## Calculated change in volume per atom and distance to the site's neighbours of gallium-doped crystals

This table contains 9 gallium-doped crystals together with their change in volume per atom and distance to the site's neighbours, each calculated with r2SCAN as implemented in VASP.

| crystal | crystal structure | defect | change in volume (%) | mean distance to neighbours (Å) |
|---|---|---|---|---|
| Si3Ge | P3m1 | Ga-doped, cell of 36 atoms | 0.034 | 2.391 |
| IrO2 | rutile | Ga-doped, cell of 24 atoms | −0.816 | 1.973 |
| Ge5C | I-4m2 | Ga-doped, cell of 30 atoms | 3.593 | 2.519 |
| Si3N4 | P6_3/m | Ga-doped, cell of 28 atoms | 2.341 | 1.873 |
| Si4GeSn | P3m1 | Ga-doped, cell of 36 atoms | −1.532 | 2.388 |
| GeTe | R3m | Ga-doped, cell of 32 atoms | −0.622 | 3.038 |
| MgZnO2 | R-3m | Ga-doped, cell of 32 atoms | 1.526 | 2.070 |
| AlAgSiO4 | I-4 | Ga-doped, cell of 35 atoms | 0.147 | 1.831 |
| InN | zinc blende | Ga-doped, cell of 32 atoms | −1.913 | 1.987 |

Ga-doped Ge5C has the largest change in volume per atom of all entries, 3.593 %, while Ga-doped InN has the smallest change in volume per atom, −1.913 %. The data give no indication of a systematic dependence of the change in volume per atom on the distance to the site's neighbours.